Substitution energy, change in volume per atom and distance to the site's neighbours across a set of thallium-doped crystals

For 6 thallium-doped crystals, we calculated the substitution energy, change in volume per atom and distance to the site's neighbours with r2SCAN in VASP, and the results are listed in the table.

| crystal | crystal structure | defect | substitution energy (eV) | change in volume (%) | mean distance to neighbours (Å) |
|---|---|---|---|---|---|
| CdP2 | Pna2_1 | Tl-doped, cell of 24 atoms | 1.4 | 2.0 | 2.7510 |
| CsRbSb2O6 | Fm-3m | Tl-doped, cell of 40 atoms | 1.8 | 0.4 | 2.8326 |
| Mg2Pt | I4/mcm | Tl-doped, cell of 24 atoms | 1.0 | 0.9 | 2.8651 |
| Cs2LiYCl6 | Fm-3m | Tl-doped, cell of 40 atoms | 2.5 | -0.8 | 3.6527 |
| MgGa2SnAs4 | I-42m | Tl-doped, cell of 32 atoms | 1.0 | 1.8 | 2.6770 |
| SnPb3S4 | P4/mmm | Tl-doped, cell of 32 atoms | 0.0 | 0.2 | 3.1233 |

Here distance to the site's neighbours and change in volume per atom tend to go in opposite directions: where the distance to the site's neighbours is larger, the change in volume per atom is mostly smaller. The tendency does not hold everywhere. Take Tl-doped CdP2 and Tl-doped MgGa2SnAs4: Tl-doped CdP2 has the larger distance to the site's neighbours, 2.7510 Å against 2.6770 Å, but its change in volume per atom of 2.0 % is larger than the 1.8 % of Tl-doped MgGa2SnAs4. For the defects, two conventions apply: they are neutral, and their energies are for exchange of atoms with the pure elements.